We calculated the transverse speed of sound, Poisson's ratio, band gap and Young's modulus of 8 crystals that contain lithium with r2SCAN as implemented in the unnamed code, and the values are collected in the table.

| crystal | transverse speed of sound (km/s) | Poisson's ratio | band gap (eV) | Young's modulus (GPa) |
|---|---|---|---|---|
| Li2NbSbO6 (R-3) | 4.59 | 0.22 | 3.4 | 264 |
| Li2ScInO4 (I-4m2) | 3.81 | 0.25 | 3.7 | 170 |
| Li5MoAs2N (P4/mmm) | 3.60 | 0.22 | 0.0 | 128 |
| LiCoIrSi (P3m1) | 3.48 | 0.25 | 0.0 | 325 |
| Ca2LiReO6 (Fm-3m) | 3.39 | 0.27 | 2.0 | 159 |
| Li2PtO2 (Immm) | 2.50 | 0.30 | 2.1 | 124 |
| Li2GeSe3 (Cm) | 1.64 | 0.31 | 0.2 | 26 |
| LiIn3 (Cu3Au type) | 1.41 | 0.36 | 0.0 | 34 |

On the whole, the Poisson's ratio and the transverse speed of sound moved in opposite directions: crystals whose Poisson's ratio was higher mostly had a lower transverse speed of sound. Compared with Li5MoAs2N, Li2ScInO4 had a higher Poisson's ratio (0.25 against 0.22) but a higher transverse speed of sound (3.81 km/s against 3.60 km/s), contrary to the trend. The highest transverse speed of sound in the set belonged to Li2NbSbO6, at 4.59 km/s, while LiIn3 had the lowest transverse speed of sound, at 1.41 km/s. A mean transverse speed of sound of 3.57 km/s was found for the 4 crystals that contain oxygen, against 2.53 km/s for the others.